**Table of density of states near the Fermi level, volume per atom and density for crystals of space group P-3m1**

The density of states near the Fermi level, volume per atom and density given here for 11 crystals of space group P-3m1 are results of LDA calculations carried out with GPAW 26.7.0. Values of the mean atomic mass derive from the formula rather than from the calculations.

| crystal | DOS within 0.2 eV of the Fermi level (states/eV per atom) | volume per atom (Å³) | density (g/cm³) | mean atomic mass (u) |
|---|---|---|---|---|
| CaHg2Sb2 | 0.1 | 27.17 | 8.4 | 137 |
| HfPtSe4 | 0.2 | 21.52 | 8.9 | 115 |
| Ga2Ge2Se5 | 0.2 | 20.74 | 6.0 | 76 |
| Zr2TaC3 | 0.3 | 11.79 | 9.4 | 67 |
| Ge3C | 0.3 | 17.97 | 5.3 | 57 |
| In3Ni2 | 0.3 | 16.63 | 9.2 | 92 |
| AgAuSn2 | 0.3 | 21.77 | 10.3 | 136 |
| ZrSnTe4 | 0.4 | 28.84 | 6.9 | 120 |
| HfMoC2 | 0.4 | 11.40 | 10.9 | 75 |
| Ta3SiC2 | 0.5 | 12.56 | 13.1 | 99 |
| VMoC2 | 0.7 | 9.50 | 7.5 | 43 |

A tendency is seen for the volume per atom to be larger in crystals whose mean atomic mass is higher. An exception is HfMoC2: its mean atomic mass is higher than that of Ge3C (75 u against 57 u), yet its volume per atom is smaller (11.40 Å³ against 17.97 Å³).

In addition, Ta3SiC2 deviates from the tendency when compared with Ga2Ge2Se5. Its mean atomic mass is higher (99 u compared with 76 u), whereas its volume per atom is smaller than that of Ga2Ge2Se5 (12.56 Å³ compared with 20.74 Å³). A mean volume per atom of 12.64 Å³ is found for the 5 crystals that contain carbon, compared with 22.78 Å³ for the rest. Despite almost equal values of mean atomic mass, 76 u for Ga2Ge2Se5 and 75 u for HfMoC2, the volume per atom is 20.74 Å³ for the one and 11.40 Å³ for the other.